### Calculated lattice parameter c and mean nearest-neighbour distance: crystals of space group Imma

7 crystals of space group Imma, lattice parameter c and mean nearest-neighbour distance. All values calculated with MEAM in LAMMPS 22 Jul 2025.

```
crystal  c (Å)  mean nearest-neighbour distance (Å)
FeCo      7.99                                2.439
MnFe2Co   5.66                                2.471
CoNi      5.00                                2.495
CoCu      5.11                                2.535
AlCo      5.17                                2.586
CoPd      5.26                                2.628
CaMg      6.86                                3.432
```

For these crystals, lattice parameter c and mean nearest-neighbour distance are not related in any evident way. The lattice parameter c of FeCo, 7.99 Å, is the largest in the table. That of CoNi, 5.00 Å, is the smallest.